## Change in volume per atom, distance to the site's neighbours and density of states near the Fermi level of arsenic-doped crystals

This table holds calculated values of the change in volume per atom, distance to the site's neighbours and density of states near the Fermi level for 9 arsenic-doped crystals. The calculations were done in the unnamed code at the HSE06 level.

| crystal | crystal structure | defect | change in volume (%) | mean distance to neighbours (Å) | DOS within 0.4 eV of the Fermi level (states/eV per atom) |
|---|---|---|---|---|---|
| HfN | rock salt | As-doped, cell of 54 atoms | 2.5 | 2.47 | 0.256 |
| YSi2 | I4_1/amd | As-doped, cell of 30 atoms | 1.2 | 2.53 | 0.329 |
| AlRu | CsCl type | As-doped, cell of 32 atoms | 1.0 | 2.74 | 0.392 |
| MoN | P6_3mc | As-doped, cell of 48 atoms | 0.8 | 2.22 | 0.290 |
| HfNi2Si2 | I4/mmm | As-doped, cell of 45 atoms | 0.4 | 2.31 | 0.326 |
| Si4GeC2 | R3m | As-doped, cell of 42 atoms | 0.2 | 2.31 | 0.143 |
| TaC | rock salt | As-doped, cell of 54 atoms | 0.1 | 2.18 | 0.221 |
| In | I4/mmm | As-doped, cell of 32 atoms | -0.8 | 3.28 | 0.381 |
| RuO2 | P4_2/mnm | As-doped, cell of 24 atoms | -1.1 | 1.87 | 0.246 |

Crystals with a larger distance to the site's neighbours mostly have a higher density of states near the Fermi level as well, although this is a tendency rather than a strict rule. An exception appears with As-doped Si4GeC2 and As-doped RuO2. The density of states near the Fermi level of As-doped Si4GeC2 is lower (0.143 states/eV per atom, against 0.246 states/eV per atom for As-doped RuO2), even though As-doped Si4GeC2 has the larger distance to the site's neighbours (2.31 Å, against 1.87 Å). The density of states near the Fermi level ranges from 0.143 states/eV per atom for As-doped Si4GeC2 up to 0.392 states/eV per atom for As-doped AlRu.